The rows hold 11 crystals that contain cadmium. Their minimum direct gap and effective electron mass are calculated values, obtained with GLLB-SC in GPAW 26.7.0. The geometries come from an earlier relaxation with PBEsol. The mean atomic masses need no calculation. The formulas fix them.

```
crystal        structure  mean atomic mass (u)  minimum direct gap (eV)  electron mass (mₑ)
CdF2              P6_222                  50.1                    7.629               0.736
ZnCd3Se4              Cm                  89.8                    1.569               0.105
TiCdN2              R-3m                  47.1                    2.363               1.207
MgCd3TeSe3          P3m1                  90.8                    1.597               0.127
Mg3CdO4            Pm-3m                  31.2                    4.793               0.316
CdPb5Te6            C2/m                 159.5                    1.331               0.186
ZnBeCd4Te4Se2       P3m1                  99.4                    1.036               0.111
Cd6SeS5               Cm                  76.1                    2.184               0.160
SrCdF4            P4/nmm                  46.0                    7.393               0.751
ZnCd3Se3S             Cm                  83.9                    1.584               0.122
Zn3CdTe4              Cm                 102.4                    1.752               0.100
```

Where the mean atomic mass is higher, the effective electron mass is mostly smaller. CdPb5Te6 and ZnCd3Se4 go against this. CdPb5Te6 has the higher mean atomic mass (159.5 u against 89.8 u) but the larger effective electron mass (0.186 mₑ against 0.105 mₑ).